Results for point defects in crystals that contain cobalt: distance to the site's neighbours and change in volume per atom

So far I have finished 6 point defects in crystals that contain cobalt. The table shows their distance to the site's neighbours and change in volume per atom, all calculated with PBEsol in SIESTA 5.4.2.

```
crystal    crystal structure                                                             defect  mean distance to neighbours (Å)  change in volume (%)
CoAgAs4                 R-3m                                                           6.25% Ge                             2.76                -0.329
CoNi4Si10               Immm                                                             10% In                             2.66                 4.847
CoSi               CsCl type                                                           12.5% Zn                             2.49                 3.611
FeCo               CsCl type                                                             25% Ru                             2.47                 5.058
VCoSi                  I-4m2  Ta-doped, −1% biaxial strain in the (001) plane, cell of 24 atoms                             2.37                 0.972
NbCo4Mo                F-43m                                                             25% Fe                             2.33                 1.221
```

Among these results, CoAgAs4 with 6.25% Ge has the smallest change in volume per atom (-0.329 %) and FeCo with 25% Ru the largest change in volume per atom (5.058 %). In this table, the distance to the site's neighbours and the change in volume per atom show no clear connection.